### Density of states near the Fermi level and formation energy in a set of crystals that contain tellurium

This table covers density of states near the Fermi level and formation energy for 12 crystals that contain tellurium. The numbers come from calculations. They were run in GPAW with PBEsol. The atomic mass values are not results of the calculations. They follow from the composition in the formula.

| crystal | mean atomic mass (u) | DOS within 0.2 eV of the Fermi level (states/eV per atom) | formation energy (eV/atom) |
|---|---|---|---|
| Ta2GeTe (Imm2) | 140.5 | 0.25 | -0.1603 |
| CoPb2TeSe2 (P3m1) | 126.5 | 0.39 | -0.2606 |
| SbTe2I (Pmma) | 126.0 | 0.33 | -0.1534 |
| ZnHg2TeSe2 (P-3m1) | 125.4 | 0.43 | -0.1726 |
| NiSbTe4 (P2/m) | 115.1 | 0.59 | -0.1144 |
| InSbTe2S (Cm) | 104.8 | 0.48 | -0.0075 |
| ZnFeTe2 (P-3m1) | 94.1 | 0.34 | -0.0611 |
| Cd4TeSeS2 (Pmmm) | 90.0 | 0.17 | -0.4032 |
| BaFeTeS (Pmm2) | 88.2 | 1.05 | -0.8740 |
| LiCuAgTe2 (C2/m) | 86.7 | 0.36 | -0.0623 |
| BeGeTeC (I2_12_12_1) | 55.3 | 0.16 | 0.4288 |
| Ti2P4Te (P-6m2) | 49.6 | 0.51 | 0.0424 |

BaFeTeS has the highest density of states near the Fermi level in the table, at 1.05 states/eV per atom. BeGeTeC has the lowest, at 0.16 states/eV per atom. There is no clear trend between the formation energy and the density of states near the Fermi level. High and low values are mixed.